Given below are density of states near the Fermi level, maximum atomic spin moment and Fermi velocity of 8 crystals that contain iron, as calculated with WC using Quantum ESPRESSO 7.5. A separate r2SCAN relaxation preceded these calculations. Mean atomic masses are taken from the formulas, not from the calculations.

| crystal | structure | mean atomic mass (u) | DOS within 0.2 eV of the Fermi level (states/eV per atom) | max. spin moment of an atom (μB) | mean Fermi velocity (×10⁵ m/s) |
|---|---|---|---|---|---|
| Fe2IrSn | F-43m | 105.66 | 0.593 | 2.944 | 3.77 |
| Fe2PtSn | F-43m | 106.37 | 0.493 | 2.943 | 4.90 |
| Fe2RuSn | F-43m | 82.87 | 0.670 | 2.885 | 3.16 |
| InFeCo2 | Heusler | 72.13 | 0.388 | 2.877 | 5.12 |
| GaFeCo2 | Heusler | 60.86 | 0.269 | 2.783 | 6.23 |
| Fe2NiSn | F-43m | 72.27 | 0.671 | 2.782 | 3.73 |
| Fe2CoSn | F-43m | 72.33 | 0.749 | 2.772 | 3.23 |
| ZnFeCo2 | Heusler | 59.77 | 0.765 | 2.675 | 2.58 |

Of all entries, Fe2IrSn has the largest maximum atomic spin moment (2.944 μB) and ZnFeCo2 the smallest (2.675 μB). A larger maximum atomic spin moment mostly goes with a higher mean atomic mass here. Compare InFeCo2 (maximum atomic spin moment 2.877 μB, mean atomic mass 72.13 u) with Fe2CoSn (maximum atomic spin moment 2.772 μB, mean atomic mass 72.33 u). InFeCo2 has the larger maximum atomic spin moment, yet the lower mean atomic mass.